In MACE, with MACE-MPA-0, the elastic constant C44, minimum optical phonon frequency and transverse speed of sound were calculated for 17 crystals that contain antimony, and the table reports the results.

| crystal | structure | C44 (GPa) | min. optical phonon at Γ (cm⁻¹) | transverse speed of sound (km/s) |
|---|---|---|---|---|
| GeSb7 | R3m | 5.0 | 46.53 | 1.30 |
| Ge3Sb4 | P31c | 6.6 | 20.26 | 1.11 |
| Cd2AgAuSb2 | R3m | 11.2 | 20.61 | 1.07 |
| Ga2In3Sb5 | R3m | 17.3 | 26.84 | 1.92 |
| In2SbP | P3m1 | 17.9 | 45.98 | 1.97 |
| AlIn2TlSb4 | P-4m2 | 22.4 | 31.41 | 1.72 |
| Al5BSb6 | P3m1 | 22.4 | 32.00 | 2.40 |
| AlIn2Sb2P | I-4m2 | 30.3 | 56.69 | 2.16 |
| AlGa3SbP3 | P3m1 | 32.3 | 50.65 | 2.91 |
| YSc2Al2Sb5 | R3m | 35.3 | 42.18 | 2.29 |
| CrPtSb2 | P-3m1 | 37.1 | 94.69 | 1.86 |
| LaZn2SbO6 | R-3 | 41.1 | 77.23 | 2.81 |
| Ba2NbSbO6 | P4/mmm | 44.0 | −130.21 | 2.97 |
| Y3ScNi4Sb4 | P-43m | 52.9 | 88.62 | 2.90 |
| Sn2Sb2O7 | Fd-3m | 68.7 | −209.27 | 3.34 |
| Mn2FeSb | F-43m | 104.8 | 151.20 | 2.56 |
| TaWSb2 | P-6m2 | 128.5 | 94.75 | 2.08 |

Taken over the whole table, a higher transverse speed of sound is mostly found together with a higher elastic constant C44. With an elastic constant C44 of 128.5 GPa, TaWSb2 exceeds AlGa3SbP3 (32.3 GPa) in this respect, yet the transverse speed of sound of TaWSb2, 2.08 km/s, is lower than that of AlGa3SbP3, 2.91 km/s. At 128.5 GPa, the elastic constant C44 of TaWSb2 is the highest in the set. That of GeSb7, 5.0 GPa, is the lowest. Negative entries in the phonon table stand for imaginary frequencies. Where one appears, the structure is not stable in the form considered.